Calculated density and mean nearest-neighbour distance of crystals of four elements

The following data cover 12 crystals of four elements. Their density and mean nearest-neighbour distance were calculated with PET-MAD-S 1.6, using UPET. Unlike the other values, the mean atomic mass is fixed by the formula and was not calculated.

| crystal | structure | mean atomic mass (u) | density (g/cm³) | mean nearest-neighbour distance (Å) |
|---|---|---|---|---|
| Cs2InCuI6 | Fm-3m | 121 | 5.07 | 3.12 |
| Cs2LiAsBr6 | P4/mmm | 83 | 4.24 | 2.85 |
| InGe4Bi3Te10 | Pm | 128 | 6.47 | 2.84 |
| AlCdAgTe3 | Cm | 105 | 5.42 | 2.68 |
| GaAgTeSe | Cm | 96 | 6.85 | 2.63 |
| HfTiIr2Si4 | Pm | 90 | 10.07 | 2.41 |
| Al3Ga3As4P2 | Cm | 54 | 4.10 | 2.40 |
| HfTiBN | R3m | 63 | 8.95 | 2.24 |
| Sc2GaInN4 | P4mm | 41 | 6.12 | 2.15 |
| SrGePbO4 | P2_12_12_1 | 62 | 6.53 | 1.93 |
| InAgB4C4 | P2/m | 31 | 4.83 | 1.74 |
| GaIn2B3N6 | Cm | 35 | 6.02 | 1.72 |

Of the crystals listed, Cs2InCuI6 has the largest mean nearest-neighbour distance (3.12 Å) and GaIn2B3N6 the smallest mean nearest-neighbour distance (1.72 Å). Crystals with a higher mean atomic mass tend to have a larger mean nearest-neighbour distance as well. One departure from the tendency involves AlCdAgTe3 and Cs2LiAsBr6. Although AlCdAgTe3 has the higher mean atomic mass of the two, at 105 u against 83 u, its mean nearest-neighbour distance of 2.68 Å is smaller than the 2.85 Å of Cs2LiAsBr6.

It should be borne in mind that calculations such as these do not establish whether the crystals can be made. Several exist only on paper.